# Maximum gap near the Fermi level, outward shift of the neighbours and defect formation energy of point defects in crystals that contain germanium

I ran rVV10 calculations in the unnamed code on 11 point defects in crystals that contain germanium to get their maximum gap near the Fermi level, outward shift of the neighbours and defect formation energy. The table gives the results.

\begin{tabular}{lrrrrr}
\hline
crystal & crystal structure & defect & max. gap near the Fermi level (eV) & mean outward shift of neighbours (Å) & defect formation energy (eV) \\
\hline
GeSnO4 & P-3m1 & Ge vacancy, cell of 23 atoms & 0.990 & 0.19 & 9.06 \\
ScGe2SbTe5 & P3m1 & Sb-on-Ge antisite (site 2 of 2), cell of 36 atoms & 0.269 & 0.07 & 0.80 \\
GeSnO2 & P4/nmm & O vacancy (next to 4 Ge), cell of 31 atoms & 0.419 & 0.00 & 4.10 \\
GeBiSbS4 & R3m & Ge-on-Bi antisite, cell of 28 atoms & 0.351 & -0.04 & 0.17 \\
GeBi4Te7 & P-3m1 & Ge-on-Bi antisite (site 1 of 2), cell of 36 atoms & 0.347 & -0.10 & 0.74 \\
GeSnSb4Te8 & R-3m & Sb-on-Te antisite (site 1 of 4), cell of 42 atoms & 0.208 & -0.13 & 0.45 \\
Ge3SnSe3S & Pm & Se vacancy (next to 1 Ge and 2 Sn), cell of 31 atoms & 0.694 & -0.40 & 1.85 \\
GeSe & Pnma & Se vacancy, +2\% biaxial strain in the (100) plane, cell of 31 atoms & 0.560 & -0.44 & 2.21 \\
Ge4TeSeS2 & Pm & Se vacancy, cell of 31 atoms & 0.449 & -0.46 & 1.95 \\
Ge4TeSe2S & Pm & Te vacancy, cell of 31 atoms & 0.446 & -0.55 & 1.57 \\
Ge4Te2SeS & Pm & Te vacancy (site 1 of 2), cell of 31 atoms & 0.408 & -0.56 & 1.77 \\
\hline
\end{tabular}

Of all entries, the Ge vacancy in GeSnO4 comes out with the highest defect formation energy (9.06 eV), while the Ge-on-Bi antisite in GeBiSbS4 has the lowest (0.17 eV). On the whole, the defect formation energy is higher where the maximum gap near the Fermi level is larger. Compare the Se vacancy in Ge3SnSe3S with the O vacancy in GeSnO2: the first has the larger maximum gap near the Fermi level (0.694 eV against 0.419 eV) and still the lower defect formation energy (1.85 eV against 4.10 eV). Mean defect formation energy: 3.87 eV over the 4 crystals that contain tin, 1.32 eV over the rest.

I treat the defects as neutral and give their energies for atoms exchanged with the pure elements.